**Computed lattice parameter b, lattice parameter a and density: crystals of space group P2/c that contain oxygen**

Each row of the table below is one of 8 crystals of space group P2/c that contain oxygen. The columns give the lattice parameter b, lattice parameter a and density, which we calculated with PET-OMat-S in UPET.

```
crystal,b (Å),a (Å),density (g/cm³)
ZrTiO4,5.5362,5.52,4.27
ScTaO4,5.7483,4.84,6.71
MnWO4,5.8497,4.88,6.87
FeWO4,5.8022,4.81,7.10
YTaO4,5.5541,5.14,7.33
LaTaO4,5.7765,5.34,7.56
TaInO4,5.8822,4.89,7.95
PtWO4,6.0761,4.80,9.91
```

The largest lattice parameter a in the table belonged to ZrTiO4, with 5.52 Å, and the smallest to PtWO4, with 4.80 Å. The lattice parameter b and the lattice parameter a tended to move in opposite directions. Crystals whose lattice parameter b was larger mostly had a lattice parameter a that was smaller. The trend did not hold for every pair. TaInO4 had the larger lattice parameter b (5.8822 Å against 5.7483 Å), yet its lattice parameter a (4.89 Å) was larger than that of ScTaO4 (4.84 Å).